**Table of crystals of the CsCl type with their maximum zone-centre phonon frequency without LO shift and lattice parameter a**

Each row of the table belongs to one of 11 crystals of the CsCl type and shows its maximum zone-centre phonon frequency without LO shift and lattice parameter a, as SevenNet calculates them with SevenNet-0.

| crystal | max. phonon at Γ, no LO shift (cm⁻¹) | a (Å) |
|---|---|---|
| NiSn | 93.85 | 3.19 |
| FeNi | 275.35 | 2.85 |
| FePt | 163.11 | 3.06 |
| GaIr | 106.71 | 3.07 |
| MgAg | 172.99 | 3.34 |
| RuGe | 75.44 | 3.06 |
| ThGd | 52.32 | 3.99 |
| InSb | 49.70 | 3.79 |
| TiZn | 214.74 | 3.15 |
| FePd | 163.72 | 3.05 |
| RuSi | 265.05 | 2.94 |

The lowest maximum zone-centre phonon frequency without LO shift belongs to InSb (49.70 cm⁻¹), the highest maximum zone-centre phonon frequency without LO shift to FeNi (275.35 cm⁻¹). Crystals with a higher maximum zone-centre phonon frequency without LO shift mostly have a smaller lattice parameter a. Compare MgAg with RuGe: the maximum zone-centre phonon frequency without LO shift is 172.99 cm⁻¹ for MgAg and 75.44 cm⁻¹ for RuGe, while the lattice parameter a is 3.34 Å and 3.06 Å. So the crystal with the higher maximum zone-centre phonon frequency without LO shift here has the larger lattice parameter a. The 3 crystals that contain iron have a mean maximum zone-centre phonon frequency without LO shift of 200.73 cm⁻¹, the others a mean of 128.85 cm⁻¹.